**Table of minimum direct gap and electron affinity for films with (11-20) faces**

This table gives minimum direct gap and electron affinity for 8 films with (11-20) faces. Calculations done in VASP at the r2SCAN+D4 level. Note on geometry. Relaxed earlier with PBE, a different method.

```
crystal	crystal structure	film	minimum direct gap (eV)	electron affinity (eV)
Si3C(11-20)	P3m1	3.4 Å	0.271	4.48
Ga2InSb2As(11-20)	P3m1	6.6 Å	0.795	4.46
Ga3Sb2As(11-20)	P3m1	8.6 Å	1.093	3.99
GaInSb2(11-20)	P3m1	9.1 Å	1.244	3.84
HgCdSe2(11-20)	P3m1	8.8 Å	1.354	4.57
GaInAsP(11-20)	P3m1	4.1 Å	2.179	3.63
MgCd2Te3(11-20)	P3m1	4.7 Å	2.624	3.22
LiCl(11-20)	wurtzite	5.9 Å	6.601	1.19
```

Electron affinity runs from 1.19 eV for LiCl(11-20) up to 4.57 eV for HgCdSe2(11-20). Where the electron affinity is larger, the minimum direct gap is mostly smaller. HgCdSe2(11-20) and Ga2InSb2As(11-20) go against this. Electron affinity: 4.57 eV for HgCdSe2(11-20), 4.46 eV for Ga2InSb2As(11-20). Minimum direct gap: 1.354 eV for HgCdSe2(11-20), 0.795 eV for Ga2InSb2As(11-20). So HgCdSe2(11-20) has the larger electron affinity but the larger minimum direct gap.